Computed minimum direct gap, electron affinity and ionisation energy, films that contain silver

I ran HSEsol calculations in VASP for 9 films that contain silver and collected their minimum direct gap, electron affinity and ionisation energy in the table below. The structures were relaxed beforehand with PBEsol, not with the method used here.

| crystal | crystal structure | film | minimum direct gap (eV) | electron affinity (eV) | ionisation energy (eV) |
|---|---|---|---|---|---|
| Rb2Ag5Br7(110) | – | 14 Å, Rb at the surface | 2.050 | 1.0 | 2.830 |
| BaAgBi(11-20) | P6_3/mmc | 4.9 Å | 1.258 | 2.7 | 3.957 |
| Na2Ag5Br7(110) | – | 14 Å, Na at the surface | 2.688 | 2.9 | 5.449 |
| Li9AgO5(311) | – | 14 Å, Ag at the surface | 2.128 | 3.1 | 5.155 |
| RbHfAgTe3(010) | P2_1/m | 4.2 Å | 2.234 | 3.5 | 5.760 |
| AgAuSe2(010) | – | 8 Å, Ag at the surface | 0.694 | 4.3 | 4.975 |
| AgBr(110) | – | 14 Å, Ag at the surface | 2.042 | 4.4 | 6.272 |
| Ag2O(111) | Pn-3m | 10.9 Å | 1.473 | 4.4 | 5.831 |
| CuAgO(100) | P4_322 | 4.4 Å | 1.368 | 4.9 | 6.236 |

On the whole, the electron affinity is larger where the ionisation energy is higher. An exception is Na2Ag5Br7(110): its ionisation energy is higher than that of AgAuSe2(010) (5.449 eV against 4.975 eV), yet its electron affinity is smaller (2.9 eV against 4.3 eV). The 3 crystals that contain bromine have a mean electron affinity of 2.8 eV, the others one of 3.8 eV.